Formation energy and effective hole mass for a set of crystals that contain antimony

The following table contains calculated values of the formation energy and effective hole mass for 7 crystals that contain antimony. The calculations were carried out in VASP with MS2.

| crystal | structure | formation energy (eV/atom) | hole mass (mₑ) |
|---|---|---|---|
| TaSbO5 | P2/m | -2.1827 | 1.59 |
| Al2BSb2As | P3m1 | -0.0180 | 0.24 |
| Al3Ga2Sb4As | Imm2 | -0.2359 | 0.17 |
| In4SbP3 | P-43m | -0.1395 | 0.09 |
| AlGaSbAs | R3m | -0.3097 | 0.15 |
| Al3GaSb2As2 | Pm | -0.3531 | 0.32 |
| Li2TaSbO6 | P4/m | -2.2249 | 1.56 |

- TaSbO5 is found to have the largest effective hole mass in the table (1.59 mₑ), while In4SbP3 has the smallest (0.09 mₑ).
- Crystals with a higher formation energy mostly have a smaller effective hole mass.
- This does not hold for Al2BSb2As and AlGaSbAs. The formation energy of Al2BSb2As is higher (-0.0180 eV/atom against -0.3097 eV/atom), but its effective hole mass is larger (0.24 mₑ against 0.15 mₑ).
- Averaged over the 4 crystals that contain aluminium, the effective hole mass is 0.22 mₑ, and averaged over the others, 1.08 mₑ.